Results for crystals of space group P-4m2: volume per atom and band gap

For 15 crystals of space group P-4m2, the table reports the volume per atom and band gap as calculated with PBE+U in VASP 6.6.1.

| crystal | volume per atom (Å³) | band gap (eV) |
|---|---|---|
| TiSi2SnO8 | 22.04 | 3.45 |
| Si2GeSnO8 | 21.07 | 3.14 |
| Si2SnCO8 | 17.49 | 3.06 |
| MgMnSe2 | 26.97 | 2.40 |
| MgZnO2 | 11.94 | 2.35 |
| MgMnTe2 | 34.19 | 2.34 |
| Mg2TeS | 28.25 | 1.66 |
| CdZnS2 | 22.70 | 1.52 |
| Zn2TeS | 24.25 | 1.08 |
| CsHfCuN2 | 19.86 | 0.54 |
| RbHfCuN2 | 18.77 | 0.52 |
| Cd2TeS | 30.95 | 0.45 |
| ZnCdO2 | 14.16 | 0.22 |
| Y2NiPtSb2 | 22.63 | 0.00 |
| ZnSnO2 | 15.38 | 0.00 |

A similar volume per atom does not mean a similar band gap: CdZnS2 has 22.70 Å³ and 1.52 eV, Y2NiPtSb2 has 22.63 Å³ and 0.00 eV. The table reveals no clear link between the volume per atom and the band gap. The mean band gap is 3.22 eV for the 3 crystals that contain silicon and 1.09 eV for all other entries.

Whether all of these crystals can be made does not follow from such calculations. Some exist only on paper.